# Computed density, bulk modulus and shear modulus of crystals that contain molybdenum

Using MACE-MPA-0 within MACE 0.3.16, we calculated the density, bulk modulus and shear modulus of 14 crystals that contain molybdenum. The results are collected in the table. These results do not show that every crystal considered can be synthesised. Several of the structures are hypothetical.

```
crystal,density (g/cm³),bulk modulus (GPa),shear modulus (GPa)
MoSnSe4 (Imma),5.651,26,13
NiMo2 (I4/mcm),9.992,249,35
ZrMoSiN (R3m),6.632,95,36
MoSn2 (I4/mmm),9.434,100,42
Re3Mo (Pmm2),17.675,278,45
VMoSiC (P3m1),6.489,176,74
HfMo2SiC2 (P3m1),9.080,195,84
VMoGe3As (Cm),7.947,128,87
CrNi6Mo (Pmm2),8.954,214,94
Mo6C5 (C2/m),8.386,259,106
WMo2O9 (P-3m1),5.027,195,109
TaMo7 (C2/m),11.061,311,111
RhMo (P4/mmm),11.131,290,158
VW2Mo3C6 (P3m1),10.646,410,188
```

A higher density is, for the most part, accompanied by a higher bulk modulus. This tendency is not without exceptions. Although MoSn2 has the higher density (9.434 g/cm³ against 5.027 g/cm³ for WMo2O9), its bulk modulus of 100 GPa is lower than that of WMo2O9, 195 GPa. Similarly, Re3Mo and VW2Mo3C6 depart from the trend: although the density of Re3Mo is higher (17.675 g/cm³ compared with 10.646 g/cm³), its bulk modulus is lower (278 GPa versus 410 GPa). The highest bulk modulus in the table, 410 GPa, belongs to VW2Mo3C6, and the lowest, 26 GPa, to MoSnSe4.